**Formation energy, minimum direct gap and mean nearest-neighbour distance of crystals of two elements**

This file covers 7 crystals of two elements. Their formation energy, minimum direct gap and mean nearest-neighbour distance are results of calculations with MS2 in VASP 6.6.1, not measured values.

| crystal | structure | formation energy (eV/atom) | minimum direct gap (eV) | mean nearest-neighbour distance (Å) |
|---|---|---|---|---|
| CdAs2 | I4_122 | −0.067 | 1.12 | 2.53 |
| BaSe | rock salt | −2.220 | 2.50 | 3.31 |
| Si3N4 | Fd-3m | −1.063 | 3.90 | 1.80 |
| HfO2 | fluorite | −3.649 | 4.00 | 2.18 |
| BP | zinc blende | −0.531 | 4.20 | 1.96 |
| Si3N4 | I-43d | −1.088 | 4.69 | 1.74 |
| Si3N4 | P6_3/m | −1.181 | 5.03 | 1.73 |

The mean nearest-neighbour distance ranges from 1.73 Å for Si3N4 (P6_3/m) to 3.31 Å for BaSe. As a tendency, the minimum direct gap is smaller for crystals whose mean nearest-neighbour distance is larger. BaSe and CdAs2 run against the tendency: with a mean nearest-neighbour distance of 3.31 Å against 2.53 Å, BaSe has the larger mean nearest-neighbour distance, whereas its minimum direct gap, 2.50 eV against 1.12 eV, is larger.